Crystals of three elements: volume per atom, minimum optical phonon frequency, maximum zone-centre phonon frequency without LO shift and shear modulus

In the table, 7 crystals of three elements are given with their volume per atom, minimum optical phonon frequency, maximum zone-centre phonon frequency without LO shift and shear modulus, which were obtained from PET-OMat-S calculations in UPET.

```
crystal    structure  volume per atom (Å³)  min. optical phonon at Γ (cm⁻¹)  max. phonon at Γ, no LO shift (cm⁻¹)  shear modulus (GPa)
Fe3SeO6           R3                11.314                           124.63                                   642                52.02
ThRu2Sn2      I4/mmm                21.856                            23.31                                   252                30.93
Zn3Ag3Sn2       Pmm2                19.552                            25.20                                   161                 9.77
In7As6P           R3                29.178                            56.46                                   288                26.69
ReMoO6          P2/m                15.180                          -179.38                                   918               100.05
TaVN2           Pmm2                 9.849                           240.21                                   622               223.38
Ge3Sn3N8          C2                13.485                            82.92                                   784                66.46
```

Of all crystals in the table, Zn3Ag3Sn2 has the lowest shear modulus (9.77 GPa) and TaVN2 the highest (223.38 GPa). A tendency can be seen for the shear modulus to be lower in crystals whose volume per atom is larger. An exception is found for ReMoO6 and Fe3SeO6: the volume per atom of ReMoO6 is larger (15.180 Å³ against 11.314 Å³), yet its shear modulus is higher (100.05 GPa against 52.02 GPa). The 3 crystals that contain tin have a mean shear modulus of 35.72 GPa, the others one of 100.53 GPa. In the table of phonon frequencies, imaginary frequencies are listed as negative numbers. Where such a value appears, the structure is not stable in the form given.